Calculated outward shift of the neighbours, maximum shift of a host atom and defect formation energy of point defects in crystals that contain arsenic

The table lists the outward shift of the neighbours, maximum shift of a host atom and defect formation energy of 12 point defects in crystals that contain arsenic, calculated with r2SCAN in VASP.

| crystal | crystal structure | defect | mean outward shift of neighbours (Å) | max. shift of a host atom (Å) | defect formation energy (eV) |
|---|---|---|---|---|---|
| Al5InAs6 | Cm | As vacancy (site 6 of 6), cell of 23 atoms | -0.114 | 0.69 | 4.3 |
| Ga2In3As2P3 | R3m | As vacancy (next to 1 Ga and 3 In), cell of 29 atoms | -0.255 | 0.49 | 2.4 |
| In2BAsP2 | I-4m2 | As-on-B antisite, cell of 30 atoms | 0.463 | 0.47 | -0.9 |
| Ga2AsN | R3m | Ga vacancy (4-fold site), cell of 27 atoms | 0.131 | 0.45 | 1.0 |
| In2AsP | P-4m2 | As vacancy, cell of 31 atoms | -0.305 | 0.42 | 2.9 |
| Al4Ga2As3P3 | Pm | Al vacancy (site 1 of 4), cell of 23 atoms | 0.036 | 0.26 | 4.7 |
| B12BiSb2As3P6 | Pm | B vacancy (site 7 of 9), cell of 23 atoms | -0.024 | 0.23 | 0.8 |
| ZrAs2 | Pnma | Zr vacancy, cell of 23 atoms | -0.005 | 0.20 | 4.5 |
| Al2GaIn3As6 | P3m1 | Ga-on-As antisite (site 2 of 6), cell of 36 atoms | 0.001 | 0.17 | 2.3 |
| AlGa5As6 | P3m1 | Al-on-As antisite (site 2 of 6), cell of 36 atoms | 0.021 | 0.05 | 2.8 |
| CdPd5As | P4/mmm | Pd-on-Cd antisite, cell of 28 atoms | -0.033 | 0.04 | 1.4 |
| Ga2InAs3 | P3m1 | Ga-on-As antisite (site 3 of 6), cell of 36 atoms | -0.004 | 0.02 | 2.2 |

The largest maximum shift of a host atom in the table belongs to the As vacancy in Al5InAs6, the smallest maximum shift of a host atom to the Ga-on-As antisite in Ga2InAs3. The maximum shift of a host atom does not follow the outward shift of the neighbours in any recognisable way within this table. The defect energies apply to neutral defects, with atoms exchanged with the pure elements.